The density, electronic permittivity, band gap and mean nearest-neighbour distance of crystals that contain tin from calculation

The table lists the density, electronic permittivity, band gap and mean nearest-neighbour distance of 9 crystals that contain tin, calculated with PBEsol in VASP.

```
crystal       structure  density (g/cm³)  electronic relative permittivity  band gap (eV)  mean nearest-neighbour distance (Å)
Ti3SnO8            P3m1              2.1                               2.9            3.5                                1.808
CsKSnCl6          F-43m              3.2                               3.0            2.5                                2.702
K2SnCl6           Fm-3m              2.8                               3.0            2.4                                2.679
CaAl2SnO6           R-3              4.1                               3.2            4.0                                1.955
Ge2SnO6              C2              4.5                               3.4            2.6                                1.775
TiSnO4         I4_1/amd              5.3                               5.0            2.7                                1.844
Hf3SnO8           P-4m2              9.8                               5.2            2.6                                2.045
TiSnO4            I-4m2              5.0                               5.3            2.4                                1.985
HfSi2Ge2SnN8         P1              6.2                               6.4            1.5                                1.799
```

The extremes of the electronic permittivity were 6.4 for HfSi2Ge2SnN8 and 2.9 for Ti3SnO8. In general, a higher density went together with a higher electronic permittivity, although not in every case. The comparison of TiSnO4 (I4_1/amd) with TiSnO4 (I-4m2) ran counter to this: a density of 5.3 g/cm³ against 5.0 g/cm³ came with an electronic permittivity of 5.0 against 5.3, so the electronic permittivity of TiSnO4 (I4_1/amd) was lower.